**Crystals of space group Amm2: shear modulus and bulk modulus**

So we have 14 crystals of space group Amm2. For each, the table shows the shear modulus and bulk modulus, calculated with PET-OMAD-S. The code was UPET 0.3.1.

| crystal | shear modulus (GPa) | bulk modulus (GPa) |
|---|---|---|
| Zr2Ti2SiGe | 65.01 | 118.7 |
| La2InSi | 22.34 | 60.6 |
| NaAgCl2 | 7.26 | 32.6 |
| TiNbAl4 | 71.00 | 109.3 |
| Zr2HfTiSi8 | 93.19 | 129.5 |
| ZnAl4Ag2Pd | 25.46 | 98.7 |
| AlIn3Sb3As | 21.72 | 44.3 |
| TiVSi4 | 90.89 | 144.7 |
| TiTaAl4 | 73.84 | 122.0 |
| ScZr3B2C4 | 96.03 | 175.1 |
| TiTaNbN3 | 189.47 | 286.0 |
| Mg4Te2SeS | 12.62 | 40.6 |
| Ca2SnSb | 19.99 | 40.0 |
| VWSi3Ge | 145.71 | 188.1 |

For the bulk modulus, the two ends are TiTaNbN3 at 286.0 GPa and NaAgCl2 at 32.6 GPa. Put the shear modulus next to the bulk modulus. Mostly, when one goes up, so does the other. The trend isn't perfect. Compare TiNbAl4 with Zr2Ti2SiGe. Shear modulus: 71.00 GPa and 65.01 GPa. Bulk modulus: 109.3 GPa and 118.7 GPa. So TiNbAl4 has the higher shear modulus, but its bulk modulus is lower. Average the bulk modulus over the 6 crystals that contain titanium. You get 151.7 GPa. Over the rest, 85.0 GPa.